This section collects Debye temperature, Poisson's ratio and formation energy for 6 crystals that contain gallium. The values are results of SevenNet-0 calculations carried out with SevenNet.

```
crystal       structure  elastic Debye temperature (K)  Poisson's ratio  formation energy (eV/atom)
AlGa2InO6            R3                            542            0.319                     −2.0550
Zn2AlGa3O8         R-3m                            537            0.320                     −2.0155
Y3GaN4             R-3m                            381            0.371                     −1.2491
Ga2CuPSe2         I-4m2                            258            0.345                     −0.4693
Ga2CuAgTeSe3         P1                            184            0.366                     −0.4191
GaInSb2            Ima2                            162            0.341                     −0.1210
```

Of all entries, AlGa2InO6 shows the lowest formation energy, −2.0550 eV/atom, and GaInSb2 the highest, −0.1210 eV/atom. When the rows are arranged by formation energy in ascending order, the Debye temperature column comes out in descending order, without a single exception.